Calculated densities of states near the Fermi level for crystals of space group R-3m

For 11 crystals of space group R-3m, densities of states near the Fermi level were calculated with r2SCAN using VASP. The results are given below. The geometries are those obtained from an earlier relaxation with PBEsol. The mean atomic mass is not a calculated result. It follows directly from the chemical formula.

| crystal | DOS within 0.2 eV of the Fermi level (states/eV per atom) | mean atomic mass (u) |
|---|---|---|
| Ta5Al2C3 | 0.176 | 99 |
| AgSn | 0.305 | 113 |
| AlCu | 0.311 | 45 |
| Al4Cd | 0.400 | 44 |
| Mg2GaNi3 | 0.432 | 49 |
| Fe2SeO | 0.607 | 52 |
| CoNi2Cu2 | 0.796 | 61 |
| CoSn | 0.820 | 89 |
| CoNi | 1.006 | 59 |
| MgPdO2 | 1.286 | 41 |
| CaPtO2 | 1.563 | 67 |

Density of states near the Fermi level ranges from 0.176 states/eV per atom for Ta5Al2C3 to 1.563 states/eV per atom for CaPtO2. Density of states near the Fermi level and mean atomic mass do not follow each other in any evident way here. Mean density of states near the Fermi level: 1.152 states/eV per atom for the 3 crystals that contain oxygen, 0.531 states/eV per atom for the remaining crystals.